# Calculated mean nearest-neighbour distance, band gap and density of crystals that contain lithium

For 13 crystals that contain lithium I ran PBE calculations in VASP. The table shows the resulting mean nearest-neighbour distance, band gap and density. The mean atomic mass in the table is taken from the formula and is not a calculation result.

```
crystal              mean nearest-neighbour distance (Å)  mean atomic mass (u)  band gap (eV)  density (g/cm³)
LiSmHg2 (Heusler)                                 3.1883                   140          0.000            9.292
Ba2Ca2Li3MgZn4 (Pm)                               3.0317                    55          0.000            3.562
Li2MgHg (P4/mmm)                                  2.9815                    60          0.000            5.239
LiGaTeS (P3m1)                                    2.6562                    59          0.000            4.683
Li6HgCl8 (Fm-3m)                                  2.6271                    35          2.489            3.022
LiPt (CsCl type)                                  2.5551                   101          0.000           13.062
Li2S (P6_3/mmc)                                   2.4757                    15          3.626            1.796
Li2CuS2 (I-4)                                     2.3527                    28          0.000            2.793
BaLiPrTeO6 (F-43m)                                2.1333                    51          0.000            6.517
LiBSe2 (R3m)                                      2.1135                    44          0.000            3.939
LiScZn2O4 (P4/mmm)                                2.0832                    31          0.000            4.555
LiTiO2 (P4/mmm)                                   1.9890                    22          0.000            4.109
Li2TiWO6 (R3)                                     1.8905                    34          2.925            5.486
```

Crystals with a higher density mostly have a higher mean atomic mass as well, though not in every case. It doesn't hold for every pair. For Li2TiWO6 I get a density of 5.486 g/cm³ and a mean atomic mass of 34 u, for Ba2Ca2Li3MgZn4 a density of 3.562 g/cm³ and a mean atomic mass of 55 u, so Li2TiWO6 has the higher density but its mean atomic mass is lower. The heavier atoms would make Ba2Ca2Li3MgZn4 denser than Li2TiWO6, but the extra room reverses that: 25.7 Å³ per atom for Ba2Ca2Li3MgZn4, against 10.3 Å³ for Li2TiWO6. I get a mean density of 3.091 g/cm³ for the 3 crystals that contain sulfur and 5.878 g/cm³ for all others.